Results for crystals that contain zinc: volume per atom, density of states near the Fermi level and band gap

This page collects calculated volume per atom, density of states near the Fermi level and band gap for 10 crystals that contain zinc. The calculations used r2SCAN as implemented in VASP. The mean atomic mass is not a calculated result. It follows from the formula.

| crystal | volume per atom (Å³) | mean atomic mass (u) | DOS within 0.2 eV of the Fermi level (states/eV per atom) | band gap (eV) |
|---|---|---|---|---|
| NbZnAu6 (P4/mmm) | 17.4 | 167.51 | 0.430 | 0.0 |
| ZnNiAg2 (P4/mmm) | 14.5 | 84.95 | 0.283 | 0.0 |
| ZnPd6BBi (P-6) | 15.1 | 102.63 | 0.427 | 0.0 |
| ZnNiRu2 (P4/mmm) | 12.8 | 81.55 | 1.227 | 0.0 |
| Zn2PbN2 (P2/m) | 14.9 | 73.19 | 0.175 | 0.0 |
| MgZn3Bi2S (P4/mmm) | 25.6 | 95.78 | 0.335 | 0.0 |
| ZnCd (Fd-3m) | 18.6 | 88.89 | 0.337 | 0.0 |
| Ti4ZnSiC2 (P-6m2) | 13.3 | 38.62 | 0.419 | 0.0 |
| Zn3Bi2 (Pn-3m) | 27.3 | 122.82 | 0.223 | 0.0 |
| ZnGeB4 (Pmmm) | 9.6 | 30.21 | 0.200 | 0.0 |

Across the table the volume per atom ranges from 9.6 Å³ for ZnGeB4 to 27.3 Å³ for Zn3Bi2. There is a general tendency for the mean atomic mass to be higher in crystals where the volume per atom is larger. MgZn3Bi2S goes against this tendency. Its volume per atom is larger than that of NbZnAu6 (25.6 Å³ against 17.4 Å³), yet its mean atomic mass is lower (95.78 u against 167.51 u). ZnCd and ZnPd6BBi form a further exception. ZnCd's volume per atom is larger, at 18.6 Å³ against 15.1 Å³, and still its mean atomic mass is lower: 88.89 u against 102.63 u for ZnPd6BBi. The 3 crystals that contain bismuth have a mean volume per atom of 22.7 Å³, the others one of 14.4 Å³.